Computed elastic constant C44 and elastic constant C12 of crystals that contain hafnium

For 7 crystals that contain hafnium, the table reports the elastic constant C44 and elastic constant C12. These are calculated values: SevenNet 0.13.0 was used with SevenNet-0 throughout. The column with the mean atomic mass is derived from the formula of each crystal rather than calculated.

| crystal | C44 (GPa) | mean atomic mass (u) | C12 (GPa) |
|---|---|---|---|
| Zr2Hf3N5 (R-3m) | 121.10 | 78.80 | 200.59 |
| Li2HfWO6 (R3) | 87.25 | 47.22 | 53.15 |
| Mg2HfSnO6 (R3) | 82.77 | 44.18 | 114.18 |
| HfN (rock salt) | 64.78 | 96.25 | 175.65 |
| Ba2HfTaO6 (Fm-3m) | 61.71 | 73.01 | 91.15 |
| KYHf2O6 (P4/mmm) | 61.53 | 58.10 | 79.58 |
| Hf2CN4 (P-3m1) | 12.66 | 60.72 | 117.93 |

The elastic constant C12 ranges from 53.15 GPa for Li2HfWO6 to 200.59 GPa for Zr2Hf3N5. Crystals with a higher mean atomic mass mostly have a higher elastic constant C12 as well, though not in every case.

Not every pair follows the trend. KYHf2O6, whose mean atomic mass is higher than that of Mg2HfSnO6 (58.10 u versus 44.18 u), has an elastic constant C12 of 79.58 GPa, which is lower than the 114.18 GPa found for Mg2HfSnO6. Averaged over the 4 crystals that contain oxygen, the elastic constant C12 is 84.52 GPa. For the remaining crystals the mean is 164.72 GPa. The calculations say nothing about whether all of these crystals can be made, and a few of them exist only on paper.